The table below covers 10 films with (001) faces that contain oxygen. The band gap and ionisation energy in it were calculated with HSE06@PBE, using GPAW. Just so it's clear, the relaxation of the structures was done earlier, with PBEsol.

| crystal | crystal structure | film | band gap (eV) | ionisation energy (eV) |
|---|---|---|---|---|
| NaClO4(001) | Cmcm | 14.2 Å | 7.57 | 8.968 |
| ZrGeO4(001) | I4_1/a | 7.9 Å | 5.70 | 8.835 |
| MgTa2O6(001) | P4_2/mnm | 13.8 Å | 4.69 | 8.754 |
| GeO2(001) | – | 7 Å, Ge at the surface | 2.26 | 8.442 |
| HfO2(001) | Pbca | 15.1 Å | 5.02 | 8.381 |
| Al2Si2O7(001) | C2/c | 13.2 Å | 6.62 | 8.248 |
| SiO2(001) | rutile | 8.1 Å | 4.55 | 8.203 |
| ZnO(001) | rock salt | 8.5 Å | 2.53 | 6.535 |
| SrO(001) | rock salt | 12.8 Å | 3.84 | 4.847 |
| BaSrPdO3(001) | – | 13 Å, Ba at the surface | 1.88 | 3.361 |

Among these crystals, NaClO4(001) has the largest band gap, 7.57 eV, while BaSrPdO3(001) has the smallest, 1.88 eV. A crystal with a higher ionisation energy here usually also has a larger band gap, though it isn't a strict rule.

Not every crystal fits, though. MgTa2O6(001) has an ionisation energy of 8.754 eV against 8.248 eV for Al2Si2O7(001), but its band gap, at 4.69 eV, is smaller than the 6.62 eV of Al2Si2O7(001). So two crystals can match in ionisation energy and still differ in band gap: GeO2(001) and HfO2(001) have 8.442 eV and 8.381 eV, but 2.26 eV and 5.02 eV.